# The gap between filled and empty levels, maximum shift of a host atom and outward shift of the neighbours of sulfur vacancies compared

Consider the 9 sulfur vacancies in the table below, whose gap between filled and empty levels, maximum shift of a host atom and outward shift of the neighbours have been obtained from PBEsol calculations run in SIESTA.

```
crystal,crystal structure,defect,gap between filled and empty levels (eV),max. shift of a host atom (Å),mean outward shift of neighbours (Å)
MgZn3S4,P3m1,"S vacancy (site 3 of 4), +1% biaxial strain in the (0001) plane, cell of 31 atoms",2.08,0.790,-0.2
ZnCdHgS3,P3m1,"S vacancy (next to 3 Cd and 1 Hg), +2% biaxial strain in the (0001) plane, cell of 23 atoms",1.48,1.213,-0.3
Zn3SeS2,P3m1,"S vacancy (site 1 of 2), cell of 23 atoms",1.28,0.694,-0.2
Zn3BeSeS3,R3m,"S vacancy (next to 3 Be and 1 Zn), cell of 31 atoms",1.23,0.829,-0.1
SnS2,–,"S vacancy, sheet, cell of 35 atoms",0.59,0.586,0.1
BiSbS3,C2,"S vacancy (next to 1 Bi and 1 Sb), cell of 29 atoms",0.55,1.547,-0.9
ZrSn2S6,–,"S vacancy (next to 2 Sn and 1 Zr), sheet, cell of 26 atoms",0.54,0.523,0.1
Hf2SnS6,–,"S vacancy (next to 1 Hf and 2 Sn), sheet, cell of 26 atoms",0.54,0.536,0.1
PbS,rock salt,"S vacancy, cell of 31 atoms",0.00,0.070,-0.1
```

The gap between filled and empty levels ranges from 0.00 eV for the S vacancy in PbS up to 2.08 eV for the S vacancy in MgZn3S4. As a rule, though not without exceptions, a larger maximum shift of a host atom goes together with a larger gap between filled and empty levels in this table. The S vacancy in BiSbS3 and the S vacancy in MgZn3S4 go against this tendency. The S vacancy in BiSbS3 has the larger maximum shift of a host atom (1.547 Å against 0.790 Å), yet its gap between filled and empty levels is smaller: 0.55 eV against 2.08 eV.